### Calculated maximum shift of a host atom, maximum gap near the Fermi level and defect formation energy for point defects in crystals that contain germanium

Each row holds one of 13 point defects in crystals that contain germanium, with its maximum shift of a host atom, maximum gap near the Fermi level and defect formation energy as calculated by r2SCAN in the unnamed code.

<table>
<tr><th>crystal</th><th>crystal structure</th><th>defect</th><th>max. shift of a host atom (Å)</th><th>max. gap near the Fermi level (eV)</th><th>defect formation energy (eV)</th></tr>
<tr><td>In2Ge2O7</td><td>Fd-3m</td><td>O interstitial, cell of 45 atoms</td><td>0.93</td><td>2.31</td><td>2.194</td></tr>
<tr><td>Hf2GeSnO8</td><td>Immm</td><td>O interstitial, cell of 37 atoms</td><td>0.61</td><td>3.08</td><td>1.583</td></tr>
<tr><td>ZrSi2Ge2SnN8</td><td>Pm</td><td>Zr-on-Si antisite (site 2 of 2), cell of 28 atoms</td><td>0.42</td><td>2.32</td><td>0.290</td></tr>
<tr><td>Sr3GeO5</td><td>P-43m</td><td>Sr vacancy, cell of 35 atoms</td><td>0.39</td><td>2.59</td><td>7.805</td></tr>
<tr><td>Mg2GeSnO6</td><td>R3</td><td>Sn vacancy, cell of 39 atoms</td><td>0.36</td><td>2.60</td><td>10.899</td></tr>
<tr><td>Si2GeN4</td><td>P1</td><td>Ge interstitial, cell of 29 atoms</td><td>0.28</td><td>2.16</td><td>5.093</td></tr>
<tr><td>GeBi2O5</td><td>Cmc2_1</td><td>O vacancy (1-fold site), cell of 31 atoms</td><td>0.22</td><td>2.81</td><td>3.126</td></tr>
<tr><td>Si7Ge4Sn</td><td>Cm</td><td>Sn-on-Si antisite (site 1 of 7), cell of 24 atoms</td><td>0.20</td><td>0.41</td><td>0.526</td></tr>
<tr><td>ZnCu2GeS4</td><td>I-42m</td><td>Ge vacancy, cell of 31 atoms</td><td>0.17</td><td>0.72</td><td>3.478</td></tr>
<tr><td>Ge3N4</td><td>P31c</td><td>N vacancy (site 2 of 4), cell of 27 atoms</td><td>0.09</td><td>1.55</td><td>2.952</td></tr>
<tr><td>Si9Ge</td><td>Cm</td><td>Li interstitial, cell of 31 atoms</td><td>0.09</td><td>0.88</td><td>0.368</td></tr>
<tr><td>Ti2Pt2SiGe</td><td>R3m</td><td>Si vacancy, cell of 23 atoms</td><td>0.08</td><td>0.27</td><td>4.191</td></tr>
<tr><td>SiGe</td><td>Cm</td><td>Ge-on-Si antisite (site 6 of 6), cell of 48 atoms</td><td>0.04</td><td>0.76</td><td>0.050</td></tr>
</table>

The Ge-on-Si antisite in SiGe shows the smallest maximum shift of a host atom (0.04 Å), while the O interstitial in In2Ge2O7 shows the largest (0.93 Å). A larger maximum gap near the Fermi level generally goes with a larger maximum shift of a host atom in this table. The O vacancy in GeBi2O5 breaks the pattern relative to the O interstitial in In2Ge2O7. Its maximum gap near the Fermi level is larger (2.81 eV against 2.31 eV), while its maximum shift of a host atom is smaller (0.22 Å against 0.93 Å). Nearly equal maximum gaps near the Fermi level (2.31 eV for the O interstitial in In2Ge2O7, 2.32 eV for the Zr-on-Si antisite in ZrSi2Ge2SnN8) go with clearly different maximum shifts of a host atom (0.93 Å and 0.42 Å). Defect energies here refer to neutral defects, with atoms exchanged with the pure elements.